Results for crystals of three elements: Fermi velocities

The table below lists the Fermi velocities I have calculated so far for 12 crystals of three elements, using PW91 in VASP. Before these calculations, the structures had been relaxed with PBE. The column of mean atomic mass is derived from the formula of each crystal rather than calculated.

```
crystal	structure	mean Fermi velocity (×10⁵ m/s)	mean atomic mass (u)
GePb2C	R3m	7.6	124.8
LiInO	P4/mmm	7.5	45.9
Hg2BiCl	R3m	3.4	161.4
CoNiAs2	P-3m1	4.4	66.9
Hg2TeSe	R-3m	6.1	151.9
GaInBi2	R-3m	9.1	150.6
AuBiTe2	P3m1	4.1	165.3
RbTl2Bi	Heusler	5.7	175.8
ZrTiH2	Pmmm	2.8	35.3
Cd2TeSe	R-3m	4.4	107.8
GeSn2C	R3m	6.5	80.5
TaSiC2	R3m	3.6	58.3
```

Among these results, ZrTiH2 has the lowest Fermi velocity (2.8 ×10⁵ m/s) and GaInBi2 the highest Fermi velocity (9.1 ×10⁵ m/s). I see no clear relation between mean atomic mass and Fermi velocity in this table. Hg2TeSe and GaInBi2 have nearly the same mean atomic mass (151.9 u and 150.6 u), yet their Fermi velocity differs clearly, at 6.1 ×10⁵ m/s against 9.1 ×10⁵ m/s.